Calculated maximum zone-centre phonon frequency without LO shift, elastic constant C11 and lattice parameter a: crystals with the half-Heusler structure

For each of 8 crystals with the half-Heusler structure, the table gives maximum zone-centre phonon frequency without LO shift, elastic constant C11 and lattice parameter a. These are LDA results obtained with the unnamed code.

| crystal | max. phonon at Γ, no LO shift (cm⁻¹) | C11 (GPa) | a (Å) |
|---|---|---|---|
| NiPdSi | 299.9 | 207 | 5.48 |
| CePdSn | 148.2 | 168 | 6.57 |
| PtGeAs | 167.1 | 191 | 6.00 |
| ScPdSn | 215.0 | 167 | 6.26 |
| NiRuSi | 296.1 | 237 | 5.41 |
| YPdSn | 173.3 | 157 | 6.49 |
| GaNiAs | 205.0 | 173 | 5.61 |
| CuGeAs | 157.4 | 158 | 5.86 |

NiRuSi has the highest elastic constant C11 in the table (237 GPa), YPdSn the lowest (157 GPa). As a tendency, lattice parameter a is smaller in crystals whose elastic constant C11 is higher. The tendency does not hold for CePdSn and CuGeAs. Although the elastic constant C11 of CePdSn (168 GPa) is higher than that of CuGeAs (158 GPa), its lattice parameter a (6.57 Å) is larger than that of CuGeAs (5.86 Å). The mean elastic constant C11 is 206 GPa among the 3 crystals that contain nickel and 168 GPa among the others.